Maximum shift of a host atom, outward shift of the neighbours and defect formation energy of silicon vacancies

We take 8 silicon vacancies and compare their maximum shift of a host atom, outward shift of the neighbours and defect formation energy, calculated with PBE using VASP 6.6.1.

| crystal | crystal structure | defect | max. shift of a host atom (Å) | mean outward shift of neighbours (Å) | defect formation energy (eV) |
|---|---|---|---|---|---|
| SiO2 | P4_2/mnm | Si vacancy, −3.6% biaxial strain in the (001) plane, cell of 23 atoms | 0.12 | 0.094 | 13.444 |
| Lu2TaNbSi4O16 | P-4m2 | Si vacancy (site 1 of 3), cell of 23 atoms | 1.23 | -0.236 | 10.447 |
| Ti2NiPtSi2 | Pmc2_1 | Si vacancy (site 2 of 2), cell of 23 atoms | 0.17 | -0.061 | 3.089 |
| Si2Ge | C2/m | Si vacancy (next to 2 Ge and 2 Si), cell of 35 atoms | 0.22 | -0.180 | 3.022 |
| Pt2Si | I4/mmm | Si vacancy, cell of 23 atoms | 0.03 | -0.035 | 2.562 |
| Ti3TaSi4 | Pmmm | Si vacancy (site 2 of 2), cell of 31 atoms | 0.10 | -0.034 | 2.004 |
| HfTiSi4 | Amm2 | Si vacancy (site 1 of 4), cell of 29 atoms | 0.26 | -0.043 | 0.733 |
| PdPt3Si4 | Pm | Si vacancy (site 1 of 4), cell of 31 atoms | 0.13 | 0.005 | 0.693 |

Outward shift of the neighbours and maximum shift of a host atom roughly move against each other: where the outward shift of the neighbours is larger, the maximum shift of a host atom is mostly smaller. Take the Si vacancy in SiO2 and the Si vacancy in Pt2Si: the outward shift of the neighbours is larger for the Si vacancy in SiO2 (0.094 Å against -0.035 Å), but the maximum shift of a host atom is larger (0.12 Å against 0.03 Å). These are neutral defects. The energies assume that atoms are exchanged with the pure elements.